Crystals of four elements: Fermi velocity and density of states near the Fermi level

For 13 crystals of four elements, the table reports the Fermi velocity and density of states near the Fermi level, computed at the LAK level in VASP 6.6.1. The geometries used here were obtained from an earlier relaxation with PBEsol. The column of mean atomic mass is computed from composition, not from the calculations.

```
crystal,structure,mean Fermi velocity (×10⁵ m/s),mean atomic mass (u),DOS within 0.2 eV of the Fermi level (states/eV per atom)
TiCuPtW,P4mm,2.087,123,0.97
EuSiCO,P3m1,1.840,52,0.79
InCuAgRu,Pmmm,3.446,97,0.70
HgSnAsN,R3m,3.940,102,0.45
CdSnAsN,R3m,4.176,80,0.40
NbCrSiC,R3m,4.902,46,0.39
AlGaNiPd,P4mm,8.397,65,0.34
HfWCN,P3m1,4.125,97,0.34
LuYPCl,R3m,5.577,83,0.32
TiAlCoIr,Pmmm,4.139,82,0.29
InCuAgIr,Pmmm,7.600,120,0.25
GaSbPN,P3m1,13.091,59,0.23
HgSnTeSe,P4/mmm,8.788,131,0.22
```

Across the table, the Fermi velocity mostly falls as the density of states near the Fermi level rises, though not in every case. AlGaNiPd and TiAlCoIr run against the tendency: with a density of states near the Fermi level of 0.34 states/eV per atom against 0.29 states/eV per atom, AlGaNiPd has the higher density of states near the Fermi level, whereas its Fermi velocity, 8.397 ×10⁵ m/s against 4.139 ×10⁵ m/s, is higher. Within the table, the Fermi velocity is highest for GaSbPN, at 13.091 ×10⁵ m/s, and lowest for EuSiCO, at 1.840 ×10⁵ m/s.